Calculations with PBE, performed in the unnamed code, provide the density of states near the Fermi level, work function and mean nearest-neighbour distance of 14 films that contain platinum, which are shown in the table.

| crystal | crystal structure | film | DOS within 0.2 eV of the Fermi level (states/eV per atom) | work function (eV) | mean nearest-neighbour distance (Å) |
|---|---|---|---|---|---|
| Y2ZnPt(110) | P4/mmm | 5.0 Å | 1.0 | 3.3 | 2.86 |
| PdPtSiGe(010) | Pmc2_1 | 12.3 Å | 0.5 | 4.7 | 2.43 |
| Ni2PdPt(110) | Pmmm | 4.3 Å | 1.8 | 5.2 | 2.57 |
| Pt2Si3(0001) | P6_3/mmc | 6.1 Å | 0.3 | 4.2 | 2.42 |
| VNiPt(010) | Imm2 | 7.3 Å | 1.3 | 4.6 | 2.51 |
| PtRu2(001) | Immm | 12.4 Å | 1.5 | 4.3 | 2.65 |
| Hf4ZnCuPt2(110) | – | 9 Å, Zn at the surface | 1.0 | 4.2 | 2.79 |
| CoPt(110) | P4/mmm | 7.6 Å | 1.5 | 5.1 | 2.57 |
| PtRh(101) | P4/mmm | 11.3 Å | 1.9 | 5.4 | 2.73 |
| NiPtSi(11-20) | P3m1 | 7.8 Å | 0.6 | 4.9 | 2.31 |
| CoNi2PtSi6Ge2(11-20) | – | 8 Å, Pt at the surface | 0.2 | 4.7 | 2.36 |
| Al5NiPt2Ru2(110) | P4mm | 6.5 Å | 0.5 | 4.7 | 2.54 |
| PtBi2(10-10) | P31m | 5.8 Å | 0.7 | 4.2 | 2.72 |
| Pt2SiGe(010) | Pmc2_1 | 12.2 Å | 0.4 | 4.6 | 2.42 |

In general, the mean nearest-neighbour distance is larger where the density of states near the Fermi level is higher, with some exceptions. Not every pair follows this rule. With 1.8 states/eV per atom against 1.0 states/eV per atom, Ni2PdPt(110) has a higher density of states near the Fermi level than Y2ZnPt(110), but its mean nearest-neighbour distance is smaller: 2.57 Å compared with 2.86 Å.

Another case that runs against the tendency involves VNiPt(010) and PtBi2(10-10). The density of states near the Fermi level is higher for VNiPt(010), at 1.3 states/eV per atom, than for PtBi2(10-10), at 0.7 states/eV per atom, whereas the mean nearest-neighbour distance is smaller for VNiPt(010) (2.51 Å) than for PtBi2(10-10) (2.72 Å). Among the crystals in the table, PtRh(101) has the highest density of states near the Fermi level, at 1.9 states/eV per atom, and CoNi2PtSi6Ge2(11-20) the lowest, at 0.2 states/eV per atom. If the table is divided into the 5 crystals that contain silicon and the others, the mean density of states near the Fermi level of the two groups is 0.4 states/eV per atom and 1.2 states/eV per atom respectively.